## Computed minimum direct gap, layer spacing and ionisation energy, sheets that contain sulfur

The table below lists the minimum direct gap, layer spacing and ionisation energy of 16 sheets that contain sulfur, which we calculate with rev-vdW-DF2 in Quantum ESPRESSO.

```
crystal        form  minimum direct gap (eV)  layer spacing (Å)  ionisation energy (eV)
WS2        4 layers                    1.820             6.2256                    5.39
GaS        4 layers                    1.703             7.7561                    5.91
MoS2       3 layers                    1.694             6.1935                    5.61
PtSn2S6    2 layers                    1.621             5.6861                    6.45
ZrS2       4 layers                    1.577             5.8301                    6.52
ZrSeS      4 layers                    1.194             5.9674                    6.07
ZrHf4S10   2 layers                    1.113             5.8489                    6.51
Zr2Hf3S10  2 layers                    1.103             5.8574                    6.55
ZrHfS4     2 layers                    1.041             5.8438                    6.52
HfS2       4 layers                    1.023             6.1984                    6.55
PtSeS      2 layers                    1.001             5.1395                    5.47
WS3        3 layers                    0.979             5.7318                    5.95
PdS2       4 layers                    0.904             3.7387                    5.11
TiS2       2 layers                    0.877             6.0725                    6.69
Bi2S3      2 layers                    0.730             9.2913                    6.28
ZrHfSe3S   2 layers                    0.496             6.1412                    5.84
```

For layer spacing, the values run between 3.7387 Å for PdS2 and 9.2913 Å for Bi2S3. In this table, minimum direct gap and layer spacing show no clear relation.